Below we give the mean nearest-neighbour distance and band gap for 10 crystals with the zinc-blende structure, as calculated with TM in VASP. The mean atomic mass column reflects the composition only and is not a result of the calculations.

```
crystal  mean nearest-neighbour distance (Å)  mean atomic mass (u)  band gap (eV)
HgTe                                    2.83                164.09          0.000
GaBi                                    2.73                139.35          0.000
MgTe                                    2.78                 75.95          2.778
SiGe                                    2.39                 50.36          0.507
InP                                     2.55                 72.90          0.864
BN                                      1.56                 12.41          4.422
AlSb                                    2.66                 74.37          1.166
GaSb                                    2.65                 95.74          0.367
BP                                      1.95                 20.89          1.167
InN                                     2.17                 64.41          0.000
```

Of all entries, HgTe shows the largest mean nearest-neighbour distance, at 2.83 Å, while BN shows the smallest mean nearest-neighbour distance, at 1.56 Å. The mean nearest-neighbour distance and the mean atomic mass follow a common trend: where the mean nearest-neighbour distance is larger, the mean atomic mass is usually higher too. One exception is MgTe: its mean nearest-neighbour distance is larger than that of GaBi (2.78 Å against 2.73 Å), yet its mean atomic mass is lower (75.95 u against 139.35 u). With almost equal mean nearest-neighbour distance, 2.73 Å for GaBi and 2.78 Å for MgTe, the two crystals still differ clearly in mean atomic mass: 139.35 u against 75.95 u.